**Computed maximum atomic spin moment and surface energy of films with (100) faces**

The table lists the maximum atomic spin moment and surface energy of 12 films with (100) faces, all calculated with PBEsol in GPAW.

```
crystal,crystal structure,film,max. spin moment of an atom (μB),surface energy (J/m²)
MgMnGe(100),P4/nmm,9.6 Å,2.7,1.5
FeNi(100),Pmmn,7.5 Å,2.9,2.7
Co6Ir(100),C2/m,8.2 Å,1.8,2.6
TaVO4(100),Cmmm,13.1 Å,1.8,1.0
CoNi3(100),I4/mmm,6.9 Å,1.9,2.7
FeMoSi2(100),P2_1,9.3 Å,1.5,3.0
CoSb2O6(100),P4_2/mnm,9.3 Å,2.6,1.3
VMnAs(100),P4/nmm,3.6 Å,2.4,1.6
AlFeF5(100),Immm,7.2 Å,3.6,0.6
CoNiCu(100),C2/m,12.2 Å,1.7,2.6
VO2(100),P4_2/mnm,9.1 Å,1.3,0.7
TiVO4(100),P-42_1m,9.1 Å,1.3,0.7
```

Whether the surface energy is high or low tells little about the maximum atomic spin moment of these crystals. Averaged over the 3 crystals that contain iron, the maximum atomic spin moment is 2.7 μB, against 1.9 μB for the others.